## Elastic constant C13, Poisson's ratio, density and elastic constant C11 for a set of crystals of space group P3m1

For 8 crystals of space group P3m1, the table gives the elastic constant C13, Poisson's ratio, density and elastic constant C11. The calculations used PET-OMAD-S as implemented in UPET.

| crystal | C13 (GPa) | Poisson's ratio | density (g/cm³) | C11 (GPa) |
|---|---|---|---|---|
| ZrHf3Al2C2 | 65.9 | 0.21 | 8.9 | 246 |
| HfGeSnC | 65.1 | 0.32 | 8.3 | 146 |
| HfNb3Si2C6 | 126.5 | 0.36 | 6.2 | 294 |
| Zn2CdHgSe2S2 | 41.5 | 0.35 | 5.8 | 87 |
| TiGeSnC | 73.4 | 0.36 | 5.7 | 112 |
| Zn6Te3Se2S | 32.1 | 0.30 | 5.4 | 91 |
| AlIn2SbP2 | 35.5 | 0.32 | 4.6 | 91 |
| MgZnCd2S4 | 43.3 | 0.36 | 4.0 | 87 |

ZrHf3Al2C2 has the highest density, at 8.9 g/cm³, and MgZnCd2S4 the lowest, at 4.0 g/cm³. Crystals with a higher density mostly have a higher elastic constant C11 as well. Zn2CdHgSe2S2 and Zn6Te3Se2S go against this tendency. The density of Zn2CdHgSe2S2 is higher (5.8 g/cm³ against 5.4 g/cm³), yet its elastic constant C11 is lower (87 GPa against 91 GPa). The 3 crystals that contain hafnium have a mean density of 7.8 g/cm³. The others have a mean of 5.1 g/cm³.